**Computed density of states near the Fermi level, net spin moment per atom and work function for a set of films with (111) faces**

This section reports the density of states near the Fermi level, net spin moment per atom and work function of 6 films with (111) faces. The values were calculated with the unnamed plane-wave code, using r2SCAN. The geometries were taken from an earlier relaxation with PBE.

| crystal | crystal structure | film | DOS within 0.2 eV of the Fermi level (states/eV per atom) | net moment per atom (μB) | work function (eV) |
|---|---|---|---|---|---|
| GaFe3(111) | Cu3Au type | 6.3 Å | 0.719 | 2.0 | 4.759 |
| Fe3Ge(111) | Cu3Au type | 8.4 Å | 0.716 | 1.9 | 4.628 |
| MnPt3(111) | Cu3Au type | 11.3 Å | 0.782 | 1.2 | 5.149 |
| MnNi6Pt(111) | – | 8 Å, Mn at the surface | 0.863 | 1.1 | 4.996 |
| FeNi6Pt(111) | – | 8 Å, Fe at the surface | 0.758 | 1.0 | 5.098 |
| Ni3Pt(111) | – | 8 Å, Pt at the surface | 0.946 | 0.7 | 4.827 |

In general, the net spin moment per atom is smaller where the density of states near the Fermi level is higher. This does not hold for GaFe3(111) compared with Fe3Ge(111). With a higher density of states near the Fermi level, 0.719 states/eV per atom versus 0.716 states/eV per atom, GaFe3(111) nonetheless has a larger net spin moment per atom, 2.0 μB versus 1.9 μB. The mean net spin moment per atom is 0.9 μB among the 3 crystals that contain nickel and 1.7 μB among those that do not.